# How crystals of space group Pm compare in minimum direct gap, density and mean nearest-neighbour distance

None of the numbers below were measured. The minimum direct gap, density and mean nearest-neighbour distance of these 12 crystals of space group Pm were calculated with r2SCAN in VASP. The mean atomic mass is simply worked out from the formula, not calculated like the other properties.

| crystal | minimum direct gap (eV) | mean atomic mass (u) | density (g/cm³) | mean nearest-neighbour distance (Å) |
|---|---|---|---|---|
| Mg6TeSe3S2 | 2.378 | 47.9 | 3.055 | 2.517 |
| Ti3GeO8 | 3.634 | 28.7 | 3.088 | 1.821 |
| Al2Ga2SbP3 | 0.904 | 51.0 | 3.799 | 2.401 |
| Si4GeSnN8 | 3.405 | 29.7 | 4.233 | 1.755 |
| MgZnO2 | 2.495 | 30.4 | 4.274 | 1.966 |
| Ga8Sb2As3P3 | 0.480 | 69.9 | 5.006 | 2.422 |
| TiSi2SnO8 | 1.993 | 29.2 | 5.117 | 1.841 |
| AlIn3Sb4 | 0.449 | 107.3 | 5.291 | 2.757 |
| MgCdSn2O4 | 1.434 | 54.8 | 5.459 | 2.074 |
| Ba2SrTi3O9 | 2.825 | 43.3 | 5.696 | 2.075 |
| La3YO6 | 4.410 | 60.2 | 6.366 | 2.346 |
| NaLiSc2Hf4O12 | 4.625 | 51.3 | 7.310 | 2.041 |

The mean nearest-neighbour distance generally follows the mean atomic mass. Crystals with a higher mean atomic mass mostly show a larger mean nearest-neighbour distance, even if not all of them do. Not every crystal fits. MgCdSn2O4 has a mean atomic mass of 54.8 u and Mg6TeSe3S2 one of 47.9 u, so the mean atomic mass of MgCdSn2O4 is higher. Yet the mean nearest-neighbour distance of MgCdSn2O4 is smaller: 2.074 Å against 2.517 Å. Of all the crystals here, AlIn3Sb4 has the largest mean nearest-neighbour distance (2.757 Å) and Si4GeSnN8 the smallest (1.755 Å).